### Single layers: effective hole mass, band gap and effective electron mass

For 9 single layers, the effective hole mass, band gap and effective electron mass were calculated in GPAW at the PBEsol level and are listed in the table. The geometries used here were relaxed with r2SCAN+D3(BJ) in a separate step.

| crystal | hole mass (mₑ) | band gap (eV) | electron mass (mₑ) |
|---|---|---|---|
| MoTeSe | 0.8 | 1.27 | 0.584 |
| Mo4Se7S | 0.6 | 1.47 | 0.514 |
| MoSe2 | 0.6 | 1.45 | 0.505 |
| HfS2 | 0.2 | 1.15 | 0.412 |
| Hf3SeS5 | 0.2 | 1.08 | 0.406 |
| GaInS2 | 3.3 | 1.91 | 0.210 |
| GaInTeSe | 3.3 | 1.62 | 0.145 |
| BiTeCl | 1.3 | 1.75 | 0.144 |
| BiSbTeSe2 | 0.5 | 0.83 | 0.098 |

At the two ends of the band gap range are GaInS2, with 1.91 eV, and BiSbTeSe2, with 0.83 eV. Sorting by effective hole mass roughly sorts by band gap too: a larger effective hole mass mostly goes with a larger band gap. An exception appears with MoTeSe, whose effective hole mass of 0.8 mₑ exceeds that of Mo4Se7S (0.6 mₑ). Its band gap, 1.27 eV, is nevertheless smaller than that of Mo4Se7S, 1.47 eV.